### Maximum shift of a host atom and outward shift of the neighbours of point defects in crystals that contain germanium

The data set covers 12 point defects in crystals that contain germanium. For each of them it gives the maximum shift of a host atom and outward shift of the neighbours, calculated with SevenNet-0 using SevenNet 0.13.0.

```
crystal	crystal structure	defect	max. shift of a host atom (Å)	mean outward shift of neighbours (Å)
SiGeSnN4	Pm	Sn-on-Ge antisite (site 1 of 2), cell of 28 atoms	0.34	0.155
SiGeN2O	Cm	O vacancy (next to 2 Ge), cell of 29 atoms	0.28	-0.253
Ge2SiN4	P2_1/m	Si-on-Ge antisite (site 1 of 2), cell of 28 atoms	0.09	-0.083
CdGeAs2	I-42d	Ge-on-Cd antisite, cell of 32 atoms	0.11	-0.109
Si3Ge5Sn2	Imm2	Ge-on-Si antisite (site 1 of 2), cell of 30 atoms	0.05	0.050
SiGe	Pmma	Ge-on-Si antisite, −1.2% biaxial strain in the (100) plane, cell of 32 atoms	0.04	0.041
SiGe4SnN8	C2/m	Sn-on-Ge antisite (4-fold site), cell of 28 atoms	0.15	0.111
Ge4SnC3	P3m1	C vacancy (site 3 of 3), cell of 31 atoms	0.43	0.391
MgGeN2	P3m1	Mg vacancy, −2.25% biaxial strain in the (0001) plane, cell of 35 atoms	0.14	-0.049
Si2Ge	Cm	Si vacancy (site 2 of 8), cell of 35 atoms	0.35	-0.176
Mg2SiGeO6	R3	Si-on-Ge antisite, cell of 40 atoms	0.11	-0.088
SiGeSn2	P-4m2	Sn-on-Ge antisite, +0.5% biaxial strain in the (001) plane, cell of 32 atoms	0.13	0.129
```

The largest outward shift of the neighbours in the table belongs to the C vacancy in Ge4SnC3, at 0.391 Å, and the smallest to the O vacancy in SiGeN2O, at −0.253 Å. In this table, maximum shift of a host atom and outward shift of the neighbours show no clear relation. Averaged over the 5 crystals that contain tin, the outward shift of the neighbours is 0.167 Å, against −0.102 Å for the rest.